In the unnamed code, with PBE, the change in volume per atom and gap between filled and empty levels were calculated for 13 vanadium-doped crystals that contain oxygen, and the table reports the results.

```
crystal      crystal structure                     defect  change in volume (%)  gap between filled and empty levels (eV)
GeO2                      C2/m  V-doped, cell of 36 atoms                   0.5                                      0.00
MgSeO4                    Cmcm  V-doped, cell of 36 atoms                   0.5                                      0.00
GeSnO4                    Cmmm  V-doped, cell of 24 atoms                   0.4                                      0.41
Zr3HfO8                   Pmm2  V-doped, cell of 48 atoms                   0.1                                      0.41
Ba2TiSnO6                 Pmm2  V-doped, cell of 40 atoms                  -0.1                                      0.04
Ba4Ti2PtO10               Cmce  V-doped, cell of 34 atoms                  -0.4                                      0.31
ZrHfTi2O8                 Pmm2  V-doped, cell of 24 atoms                  -0.5                                      0.06
BaSr2Ti3O9               P-3m1  V-doped, cell of 45 atoms                  -0.6                                      0.00
MgZnW2O8                    P2  V-doped, cell of 48 atoms                  -0.6                                      0.00
Zr4HfO10                  I4/m  V-doped, cell of 60 atoms                  -0.8                                      0.10
WMoO6                   P4/mmm  V-doped, cell of 32 atoms                  -1.0                                      0.00
ZrHfSiGeO8                 I-4  V-doped, cell of 48 atoms                  -1.7                                      0.85
HfSnO4                I4_1/amd  V-doped, cell of 24 atoms                  -2.3                                      0.26
```

The 3 crystals that contain germanium have a mean gap between filled and empty levels of 0.42 eV, the others one of 0.12 eV. Between the gap between filled and empty levels and the change in volume per atom, no clear relation can be seen in these results.